Calculated elastic constant C44, Young's modulus and minimum optical phonon frequency across crystals of space group P3m1

This table gathers 16 crystals of space group P3m1 and gives the elastic constant C44, Young's modulus and minimum optical phonon frequency of each, as Stillinger-Weber predicts them in LAMMPS 22 Jul 2025.

<table>
<tr><th>crystal</th><th>C44 (GPa)</th><th>Young's modulus (GPa)</th><th>min. optical phonon at Γ (cm⁻¹)</th></tr>
<tr><td>Cd8TeSe3S4</td><td>30.88</td><td>82.85</td><td>27.9</td></tr>
<tr><td>Zn6Se5S</td><td>28.60</td><td>77.04</td><td>39.1</td></tr>
<tr><td>Zn6Te2SeS3</td><td>26.91</td><td>95.07</td><td>37.2</td></tr>
<tr><td>Zn3Hg3Se2S4</td><td>24.14</td><td>73.55</td><td>28.9</td></tr>
<tr><td>Zn5CdTeS5</td><td>24.06</td><td>86.87</td><td>36.2</td></tr>
<tr><td>Cd3HgTeSe3</td><td>22.60</td><td>62.66</td><td>36.6</td></tr>
<tr><td>Cd2TeSe</td><td>22.52</td><td>62.29</td><td>62.6</td></tr>
<tr><td>Zn6Te5Se</td><td>21.96</td><td>61.88</td><td>30.0</td></tr>
<tr><td>Zn3HgSe4</td><td>20.71</td><td>66.54</td><td>39.0</td></tr>
<tr><td>Zn2HgTe2S</td><td>20.52</td><td>60.91</td><td>43.1</td></tr>
<tr><td>Zn3Cd3Te5S</td><td>19.40</td><td>57.35</td><td>26.4</td></tr>
<tr><td>Cd5HgTe4Se2</td><td>19.23</td><td>54.95</td><td>24.6</td></tr>
<tr><td>Cd3Hg3Te4Se2</td><td>17.16</td><td>50.58</td><td>22.4</td></tr>
<tr><td>Hg6TeSe4S</td><td>16.66</td><td>47.64</td><td>21.5</td></tr>
<tr><td>Zn3Hg3Te4Se2</td><td>16.04</td><td>43.75</td><td>20.8</td></tr>
<tr><td>CdHg2Te2Se</td><td>15.69</td><td>46.36</td><td>36.7</td></tr>
</table>

No crystal here has a Young's modulus above that of Zn6Te2SeS3, 95.07 GPa, and none falls below that of Zn3Hg3Te4Se2, 43.75 GPa. Where the elastic constant C44 is higher, the Young's modulus tends to be higher too. With an elastic constant C44 of 30.88 GPa, Cd8TeSe3S4 outranks Zn6Te2SeS3 at 26.91 GPa. Its Young's modulus, however, comes out lower: 82.85 GPa for Cd8TeSe3S4 against 95.07 GPa for Zn6Te2SeS3. Split the table in two: 9 crystals contain mercury and average a Young's modulus of 56.33 GPa, and the remaining ones average 74.76 GPa.